This table shows the Debye temperature, Poisson's ratio and minimum optical phonon frequency of 10 crystals that contain niobium. None of the values is measured: all were calculated in UPET with PET-OMAD-S.

| crystal | elastic Debye temperature (K) | Poisson's ratio | min. optical phonon at Γ (cm⁻¹) |
|---|---|---|---|
| YHf2Nb (Pmm2) | 137.8 | 0.43 | 21.6 |
| NbVC2 (R3m) | 463.6 | 0.37 | 134.4 |
| ScNbVMo (Pm) | 303.3 | 0.37 | 125.3 |
| TiNbMo4 (P2/m) | 372.1 | 0.35 | 129.3 |
| NbRh (P4/mmm) | 359.3 | 0.34 | 152.2 |
| TaNbBi2 (Cm) | 216.4 | 0.34 | 54.6 |
| Ti2Nb4C3 (P-3m1) | 430.3 | 0.33 | 44.7 |
| NbRhGe (half-Heusler) | 386.9 | 0.32 | 205.8 |
| TaNb3P4 (C2) | 469.2 | 0.27 | 124.1 |
| Nb3V3CN5 (Cm) | 747.3 | 0.26 | 180.9 |

Of all the crystals listed, YHf2Nb has the highest Poisson's ratio, at 0.43. The lowest Poisson's ratio belongs to Nb3V3CN5, at 0.26. Crystals with a higher Debye temperature tend to have a lower Poisson's ratio. An exception is NbVC2. Its Debye temperature (463.6 K) is higher than that of NbRh (359.3 K), while its Poisson's ratio (0.37) is higher than that of NbRh (0.34). NbVC2 and TaNb3P4 have nearly the same Debye temperature (463.6 K and 469.2 K), but clearly different Poisson's ratios: 0.37 and 0.27.